Calculated minimum optical phonon frequency, formation energy and maximum zone-centre phonon frequency without LO shift of crystals that contain boron

Calculations with SevenNet-l3i5 in SevenNet 0.13.0 gave the minimum optical phonon frequency, formation energy and maximum zone-centre phonon frequency without LO shift of 9 crystals that contain boron, which are collected in this table.

```
crystal	structure	min. optical phonon at Γ (cm⁻¹)	formation energy (eV/atom)	max. phonon at Γ, no LO shift (cm⁻¹)
FeNiMo4B4	C2/m	140.55	-0.5010	584.9
MnFe2PtB2	Cmm2	-112.38	-0.2648	596.7
CoWMoB2	Cmmm	97.78	-0.4054	709.2
CrFeB2	I4_1md	138.84	-0.4791	756.5
MnWB8	P2/m	130.25	-0.1929	933.5
InBSeF4	F-43m	-81.57	-1.9396	984.3
B3AsPN	P3m1	-377.92	-0.0756	1119.2
CaSiB12	P4/mmm	-265.06	0.0211	1270.3
Mg3BN3	P4/mmm	142.19	-0.8740	1774.4
```

Where the minimum optical phonon frequency was higher, the formation energy was usually lower. One counterexample was CrFeB2, whose minimum optical phonon frequency of 138.84 cm⁻¹ was higher than that of InBSeF4, at −81.57 cm⁻¹. Its formation energy, −0.4791 eV/atom, was nevertheless higher than the −1.9396 eV/atom found for InBSeF4. The highest formation energy in the table, 0.0211 eV/atom, was found for CaSiB12. The lowest, −1.9396 eV/atom, was found for InBSeF4.

A negative frequency in the following table was the record of an imaginary phonon mode. Such a mode showed that the structure could not remain stable in the form that was computed.